Data set of crystals of space group C2/m with formation energy, lattice parameter a and maximum zone-centre phonon frequency without LO shift

Listed below are the formation energy, lattice parameter a and maximum zone-centre phonon frequency without LO shift of 6 crystals of space group C2/m, as calculated with PBEsol in the unnamed code.

```
crystal    formation energy (eV/atom)    a (Å)  max. phonon at Γ, no LO shift (cm⁻¹)
Y2ScAlO6                        -3.47   9.3025                                723.72
ScAlGa2O6                       -2.49   9.0577                                715.78
Lu2ScAlO6                       -3.41   9.2492                                722.19
ScAlIn2O6                       -2.39   9.2666                                691.52
La2ScAlO6                       -3.49   9.5265                                716.68
Hf2Ta3                           0.11  13.8103                                140.82
```

As a tendency, maximum zone-centre phonon frequency without LO shift drops as formation energy grows. Entries with a higher formation energy generally show a lower maximum zone-centre phonon frequency without LO shift. One exception is Y2ScAlO6: its formation energy is higher than that of La2ScAlO6 (-3.47 eV/atom against -3.49 eV/atom), yet its maximum zone-centre phonon frequency without LO shift is higher, at 723.72 cm⁻¹ against 716.68 cm⁻¹.